Crystals that contain silicon: calculated minimum direct gap, minimum optical phonon frequency and mean nearest-neighbour distance

Below are minimum direct gap, minimum optical phonon frequency and mean nearest-neighbour distance of 12 crystals that contain silicon. They come from LDA calculations run in VASP.

\begin{tabular}{lrrr}
\hline
crystal & minimum direct gap (eV) & min. optical phonon at Γ (cm⁻¹) & mean nearest-neighbour distance (Å) \\
\hline
CrSi2 (P6\_222) & 0.5 & 209.9 & 2.44 \\
MgSiAs2 (I-42d) & 1.0 & 72.5 & 2.41 \\
SiGe2 (I-4m2) & 0.4 & 80.0 & 2.40 \\
RuSi (P2\_13) & 0.3 & 163.1 & 2.37 \\
Si2Ge (I-4m2) & 0.5 & 94.2 & 2.37 \\
SiGe (Pmm2) & 0.5 & 77.0 & 2.37 \\
Si5Ge3 (Amm2) & 0.5 & 77.1 & 2.36 \\
Si11Ge (C2) & 0.5 & 117.7 & 2.35 \\
HfSiO4 (I4\_1md) & 3.2 & -31.1 & 1.80 \\
SiC (R-3m) & 1.8 & 193.2 & 1.74 \\
SiO2 (P3\_121) & 6.0 & 128.8 & 1.61 \\
SiO2 (P4\_32\_12) & 5.5 & 45.8 & 1.61 \\
\hline
\end{tabular}

The minimum direct gap and the mean nearest-neighbour distance tend to move in opposite directions. CrSi2 and RuSi go against the tendency. The minimum direct gap is larger for CrSi2, at 0.5 eV against 0.3 eV. Its mean nearest-neighbour distance is still larger, at 2.44 Å against 2.37 Å. MgSiAs2 likewise runs against the tendency when compared with Si2Ge. The minimum direct gap of MgSiAs2 is 1.0 eV, which is larger than the 0.5 eV of Si2Ge. Its mean nearest-neighbour distance, however, is 2.41 Å and thus larger than 2.37 Å. SiO2 (P3_121) has the largest minimum direct gap in the table, at 6.0 eV. RuSi has the smallest, at 0.3 eV. Some entries in the phonon table are negative. These are imaginary frequencies, listed with a minus sign. They show that the structure is unstable as given.